### Debye temperature and elastic constant C13 of crystals of space group P3m1: calculated values

For 16 crystals of space group P3m1, the Debye temperature and elastic constant C13 given here were obtained from calculations with PET-OMat-S, performed in UPET 0.3.1.

| crystal | elastic Debye temperature (K) | C13 (GPa) |
|---|---|---|
| TaWN | 206.84 | 262.90 |
| TaVN2 | 289.09 | 196.92 |
| NiPtRh2 | 340.90 | 153.80 |
| TaVC2 | 381.72 | 138.49 |
| FeNiPt2 | 296.07 | 138.16 |
| Cu2RhIr | 368.44 | 115.75 |
| CoNiRu | 481.30 | 94.69 |
| Ag2PdSn | 158.52 | 72.55 |
| AlCu7Ag8 | 251.59 | 71.94 |
| Si2SnC3 | 745.98 | 63.66 |
| Si4GeC | 538.47 | 53.79 |
| CuAuSn2 | 189.13 | 53.06 |
| Mg4Hg2SeS5 | 232.11 | 36.51 |
| AlBAs2 | 473.65 | 34.93 |
| ZnCdHgSe3 | 187.55 | 30.54 |
| AlGa2As3 | 337.55 | 28.48 |

Among the crystals in the table, TaWN has the highest elastic constant C13, at 262.90 GPa, and AlGa2As3 has the lowest elastic constant C13, at 28.48 GPa. Within this table, the elastic constant C13 and the Debye temperature show no clear relation to each other. The 3 crystals that contain tantalum have a mean elastic constant C13 of 199.44 GPa, while the remaining crystals have a mean of 72.91 GPa.